The table below covers 8 films that contain nitrogen and gives the work function and surface energy of each. PBE calculations in CP2K supply every value.

\begin{tabular}{lrrrr}
\hline
crystal & crystal structure & film & work function (eV) & surface energy (J/m²) \\
\hline
TaW2CN2(010) & Amm2 & 8.8 Å & 4.6 & 2.48 \\
Hf3CN2(10-10) & P-3m1 & 5.6 Å & 3.9 & 2.75 \\
NbMoCN(11-20) & P6\_3mc & 5.9 Å & 3.9 & 2.83 \\
TiNbCN(11-20) & R3m & 9.3 Å & 3.6 & 2.74 \\
Zr2Ti3N5(100) & C2/m & 9.0 Å & 3.6 & 2.57 \\
HfVN2(001) & Pmmn & 10.2 Å & 3.5 & 2.43 \\
ZrHfN(010) & Cmmm & 7.7 Å & 3.2 & 2.11 \\
HfTiN2(110) & P4/mmm & 8.7 Å & 2.4 & 1.41 \\
\hline
\end{tabular}

The surface energy ranges from 1.41 J/m² for HfTiN2(110) to 2.83 J/m² for NbMoCN(11-20). In most cases, a crystal whose work function is larger also has a higher surface energy. TaW2CN2(010) and TiNbCN(11-20) run against this tendency: TaW2CN2(010) has the larger work function (4.6 eV against 3.6 eV), yet its surface energy is lower (2.48 J/m² against 2.74 J/m²). Averaged over the 4 crystals that contain carbon, the surface energy comes to 2.70 J/m². The other crystals give a mean of 2.13 J/m².